### Table of lattice parameter a, elastic constant C13 and elastic constant C44: crystals of space group R3 that contain sulfur

Each row below is one of 17 crystals of space group R3 that contain sulfur, with its lattice parameter a, elastic constant C13 and elastic constant C44 as calculated by SevenNet using SevenNet-l3i5.

```
crystal      a (Å)  C13 (GPa)  C44 (GPa)
CoNi2SO6     4.996         44         30
Li2Nb2S3O3   5.723         33          6
LiTi2SbS6    6.262         32         14
Al2GaInS6    6.268         53         22
ScAlGaInS6   6.338         55         24
Li2NbSbS6    6.341         23          1
Al2Cu3S6     6.380         32         15
Mg2GeSnS6    6.388         40         20
Li2NbBiS6    6.397         24          2
Al3GaIn4S12  6.399         47         16
Sc2GaInS6    6.461         48         19
Mg3Al2S6     6.920         25         17
Zn6Se5S      6.959         36         19
Al2Hg3S6     7.105         24         13
Mg6Se5S      7.312         31         16
Cd6Se5S      7.551         33         12
Hg6Se5S      7.624         31         11
```

Looking at elastic constant C44 and elastic constant C13 side by side, most crystals with a higher elastic constant C44 also show a higher elastic constant C13. One exception is Mg3Al2S6. Its elastic constant C44 is higher than that of Li2Nb2S3O3 (17 GPa against 6 GPa), yet its elastic constant C13 is lower (25 GPa against 33 GPa). Mg6Se5S likewise does not follow the tendency when set against Cd6Se5S. With 16 GPa, its elastic constant C44 is higher than the 12 GPa of Cd6Se5S, while its elastic constant C13 is lower, at 31 GPa compared with 33 GPa. The elastic constant C13 decreases step by step through Zn6Se5S 36 GPa, Cd6Se5S 33 GPa, Hg6Se5S 31 GPa, a series in which only one element changes, down a single group. The elastic constant C13 spans from 23 GPa for Li2NbSbS6 up to 55 GPa for ScAlGaInS6. The mean elastic constant C13 is 51 GPa for the 4 crystals that contain indium and 31 GPa for all the others.